We consider 9 films with (010) faces that contain tungsten. Their density of states near the Fermi level and surface energy were calculated with VASP at the r2SCAN level and are listed below.

| crystal | crystal structure | film | DOS within 0.2 eV of the Fermi level (states/eV per atom) | surface energy (J/m²) |
|---|---|---|---|---|
| NbW(010) | Cmmm | 4.5 Å | 1.154 | 2.82 |
| WP2(010) | C2/m | 7.9 Å | 0.465 | 1.89 |
| TaW(010) | Cmme | 9.2 Å | 0.735 | 2.94 |
| VWSi4(010) | Cmmm | 11.7 Å | 0.536 | 2.44 |
| W2MoSi5Ge(010) | Cm | 9.1 Å | 0.470 | 2.27 |
| TaWSi(010) | Ima2 | 12.0 Å | 0.638 | 3.19 |
| W3Mo2(010) | Fmmm | 6.7 Å | 0.831 | 3.38 |
| AgW3(010) | Immm | 8.8 Å | 0.778 | 2.60 |
| W5Mo(010) | Cmmm | 6.7 Å | 0.830 | 3.53 |

As the density of states near the Fermi level increases, the surface energy mostly increases too. NbW(010) and TaWSi(010) form an exception: with density of states near the Fermi level values of 1.154 states/eV per atom and 0.638 states/eV per atom, the surface energy of NbW(010) (2.82 J/m²) is lower than that of TaWSi(010) (3.19 J/m²). Of the crystals listed, NbW(010) has the highest density of states near the Fermi level, 1.154 states/eV per atom, and WP2(010) the lowest, 0.465 states/eV per atom. Of the crystals in the table, 3 contain silicon. Their mean density of states near the Fermi level is 0.548 states/eV per atom, and that of the others 0.799 states/eV per atom.